Here we compare 8 crystals of space group C222 in terms of their formation energy, lattice parameter b, band gap and lattice parameter a. The values were computed with SCAN, using VASP.

```
crystal    formation energy (eV/atom)  b (Å)  band gap (eV)  a (Å)
Y2Sc5InN8                       −1.83   9.23           0.89   6.56
Y2Sc5GaN8                       −1.82   9.13           0.74   6.50
Y2Sc5AlN8                       −1.94   9.09           0.57   6.48
AuPdSn8                         −0.13  11.63           0.00   6.46
Ti8SeC2S                        −0.57   9.35           0.00   6.36
Ti2TaAl6                        −0.12   8.44           0.00   5.03
Ti2Al6Mo                        −0.18   8.44           0.00   4.95
Ti2NbAl6                        −0.16   8.64           0.00   4.94
```

Of the crystals in the table, Y2Sc5InN8 has the largest lattice parameter a, at 6.56 Å, and Ti2NbAl6 the smallest, at 4.94 Å. There is a general tendency for the band gap to be larger where the lattice parameter a is larger. Along Y2Sc5AlN8 6.48 Å, Y2Sc5GaN8 6.50 Å, Y2Sc5InN8 6.56 Å, in which one element descends its group of the periodic table, the lattice parameter a goes up with every step.